The net spin moment per atom and formation energy of 9 crystals that contain gadolinium are tabulated below. I obtained them from calculations with PBE+U, carried out in VASP. I derived the mean atomic mass from each formula. It is not an output of the calculations.

```
crystal,net moment per atom (μB),mean atomic mass (u),formation energy (eV/atom)
Gd4Ga6NiSi6 (Im-3m),0.0,75.0,-0.39
GdGaSe2O (Pca2_1),0.0,80.2,-2.08
GdAl3Pd (Cmmm),0.0,68.9,-0.51
GdCuO2 (Ibam),0.0,63.2,-2.35
Cs2NaGdCl6 (Fm-3m),0.7,65.9,-2.53
Na3Gd3WSi4 (P3m1),1.3,76.1,-0.10
Gd3Zn7Au4 (Immm),1.6,122.7,-0.50
GdHgPt (Pnma),2.4,184.3,-0.80
Gd2InRu (P6_3cm),3.6,132.6,-0.32
```

Net spin moment per atom and mean atomic mass broadly move together. Most crystals with a larger net spin moment per atom also have a higher mean atomic mass. An example against the trend: Cs2NaGdCl6 has a larger net spin moment per atom than GdGaSe2O, 0.7 μB compared with 0.0 μB, and still a lower mean atomic mass, 65.9 u compared with 80.2 u.